Distance to the site's neighbours, change in volume per atom and substitution energy for a set of iodine-doped crystals

Using r2SCAN+D3(BJ) in the unnamed code, I worked out the distance to the site's neighbours, change in volume per atom and substitution energy for 9 iodine-doped crystals, and these calculated values make up the table below.

| crystal | crystal structure | defect | mean distance to neighbours (Å) | change in volume (%) | substitution energy (eV) |
|---|---|---|---|---|---|
| Hf3Te4S2 | P3m1 | I-doped, cell of 36 atoms | 2.941 | -0.280 | -0.279 |
| InSb3Te6 | R3m | I-doped, cell of 40 atoms | 3.214 | 1.400 | -0.092 |
| TaS2 | P6_3/mmc | I-doped, cell of 24 atoms | 2.849 | 3.889 | 0.374 |
| PtTe2 | CdI2 type | I-doped, cell of 27 atoms | 2.853 | 1.369 | 0.456 |
| HfSeS | P-3m1 | I-doped, cell of 48 atoms | 2.933 | 0.694 | 0.593 |
| HfSe2 | CdI2 type | I-doped, cell of 27 atoms | 2.963 | 1.661 | 0.608 |
| GaInTeSe | R3m | I-doped, cell of 28 atoms | 2.836 | 0.857 | 1.074 |
| Cu2ZnSnS4 | I-4 | I-doped, cell of 32 atoms | 2.807 | 3.100 | 1.440 |
| V2Se | P4/nmm | I-doped, cell of 24 atoms | 2.789 | 3.807 | 1.672 |

The distance to the site's neighbours ranges from 2.789 Å for I-doped V2Se up to 3.214 Å for I-doped InSb3Te6. In most cases a larger distance to the site's neighbours goes with a lower substitution energy. I-doped HfSe2 goes against this. Its distance to the site's neighbours is larger than that of I-doped TaS2 (2.963 Å against 2.849 Å), yet its substitution energy is higher (0.608 eV against 0.374 eV). I-doped Hf3Te4S2 and I-doped HfSeS have almost the same distance to the site's neighbours (2.941 Å and 2.933 Å), but their substitution energy differs clearly, at -0.279 eV and 0.593 eV. The defect energies are for neutral defects, with atoms exchanged with the pure elements.